**Films that contain cadmium: electron affinity, ionisation energy, minimum direct gap and surface energy from calculation**

Each of the 8 films that contain cadmium in this table has its electron affinity, ionisation energy, minimum direct gap and surface energy from a PBEsol calculation run in Quantum ESPRESSO.

| crystal | crystal structure | film | electron affinity (eV) | ionisation energy (eV) | minimum direct gap (eV) | surface energy (J/m²) |
|---|---|---|---|---|---|---|
| CdPbS2(10-10) | R-3m | 3.5 Å | 3.8 | 4.384 | 0.891 | 0.512 |
| Cd2Pb3Te2S3(11-20) | R3m | 4.2 Å | 3.3 | 4.997 | 1.773 | 0.194 |
| CdPb2SeS2(10-10) | P-3m1 | 7.1 Å | 4.0 | 5.062 | 1.139 | 0.440 |
| ZnCd3Te4(010) | Cm | 11.3 Å | 3.7 | 5.299 | 1.569 | 0.231 |
| MgZn2CdTe4(010) | Cm | 6.6 Å | 3.7 | 5.325 | 1.825 | 0.335 |
| CdGeP2(11-20) | R3m | 4.0 Å | 4.4 | 5.641 | 1.322 | 0.366 |
| ZnCdSeS(11-20) | P3m1 | 6.1 Å | 3.9 | 5.980 | 2.076 | 0.394 |
| Na2CdSnS4(001) | I-42m | 16.4 Å | 5.6 | 6.208 | 0.598 | 0.767 |

The largest minimum direct gap in the table belongs to ZnCdSeS(11-20), at 2.076 eV, and the smallest minimum direct gap to Na2CdSnS4(001), at 0.598 eV. Where the minimum direct gap is larger, the surface energy is usually lower. ZnCdSeS(11-20) and ZnCd3Te4(010) do not fit the pattern. The minimum direct gap of ZnCdSeS(11-20), 2.076 eV, is larger than that of ZnCd3Te4(010), 1.569 eV, but its surface energy is higher: 0.394 J/m² versus 0.231 J/m². Averaged over the 3 crystals that contain zinc, the minimum direct gap comes to 1.823 eV. For the others it is 1.145 eV.